The table below gives the maximum atomic spin moment and density of states near the Fermi level of 6 films with (001) faces. All values were calculated with PBE in FLEUR.

| crystal | crystal structure | film | max. spin moment of an atom (μB) | DOS within 0.2 eV of the Fermi level (states/eV per atom) |
|---|---|---|---|---|
| Ni(001) | fcc | 8.8 Å | 0.78 | 1.696 |
| Co(001) | fcc | 5.3 Å | 1.92 | 1.482 |
| FeCo(001) | Imma | 16.1 Å | 2.89 | 0.748 |
| Fe(001) | bcc | 15.6 Å | 2.96 | 1.127 |
| Mn2As(001) | P4/nmm | 19.0 Å | 3.32 | 0.895 |
| CrTe(001) | rock salt | 17.2 Å | 3.84 | 0.452 |

There is a tendency for the maximum atomic spin moment to be smaller when the density of states near the Fermi level is higher. Compare Fe(001) with FeCo(001). The density of states near the Fermi level of Fe(001) is higher (1.127 states/eV per atom against 0.748 states/eV per atom), while its maximum atomic spin moment is larger (2.96 μB against 2.89 μB), contrary to the tendency. The highest density of states near the Fermi level in the table belongs to Ni(001), at 1.696 states/eV per atom. The lowest belongs to CrTe(001), at 0.452 states/eV per atom.